### Iron vacancies: maximum atomic spin moment and defect formation energy

The maximum atomic spin moment and defect formation energy listed here for 9 iron vacancies are calculated values. We obtained them with PBEsol in Quantum ESPRESSO 7.5.

```
crystal	crystal structure	defect	max. spin moment of an atom (μB)	defect formation energy (eV)
TiFe2PbO6	R3	Fe vacancy (site 1 of 2), cell of 39 atoms	3.4	2.851
Fe	bcc	Fe vacancy, cell of 31 atoms	2.3	2.502
FeCo2Si	Heusler	Fe vacancy, cell of 31 atoms	2.8	0.400
FeNi	P4/mmm	Fe vacancy, −4.5% biaxial strain in the (001) plane, cell of 31 atoms	2.6	1.615
AlFe3Co2	P4/mmm	Fe vacancy (8-fold site), cell of 23 atoms	2.7	1.688
Fe3Pt	Cu3Au type	Fe vacancy, cell of 31 atoms	2.8	1.695
ZrFe2	cubic Laves	Fe vacancy, cell of 23 atoms	1.8	2.891
FeBO3	R-3c	Fe vacancy, cell of 39 atoms	3.6	4.242
YScFe4	F-43m	Fe vacancy, cell of 23 atoms	1.8	2.461
```

In this table the maximum atomic spin moment and the defect formation energy show no clear relation. All defects are neutral, and their energies refer to atoms exchanged with the pure elements.